Results for band gaps of crystals that contain oxygen

In the table that follows, 9 crystals that contain oxygen are listed together with their band gaps, as calculated with r2SCAN+D3(BJ) in VASP. The geometries had been obtained in advance by relaxation with PBE+D3(BJ). It should be borne in mind that the mean atomic mass is determined by the chemical formula alone and was not calculated.

| crystal | mean atomic mass (u) | band gap (eV) |
|---|---|---|
| LiBH8O7 (P-1) | 8.11 | 4.63 |
| NaBH8O7 (P-1) | 9.05 | 4.59 |
| KBH8O7 (P-1) | 10.00 | 4.53 |
| RbBH8O7 (P-1) | 12.73 | 4.48 |
| LiO8 (C2/m) | 14.99 | 0.00 |
| GaAgH4O4 (P2/m) | 24.56 | 1.34 |
| AlGaO3 (R3m) | 28.94 | 2.48 |
| CdCu2SnO4 (C2) | 52.78 | 0.17 |
| CdSnO2 (Cm) | 65.78 | 1.29 |

Crystals with a higher mean atomic mass tend to have a smaller band gap. The tendency does not hold for AlGaO3 and LiO8. Here AlGaO3 has the higher mean atomic mass (28.94 u, against 14.99 u for LiO8), but its band gap, 2.48 eV, is larger than the 0.00 eV found for LiO8. Among the crystals listed, LiBH8O7 has the largest band gap, at 4.63 eV, whereas the smallest band gap, 0.00 eV, belongs to LiO8.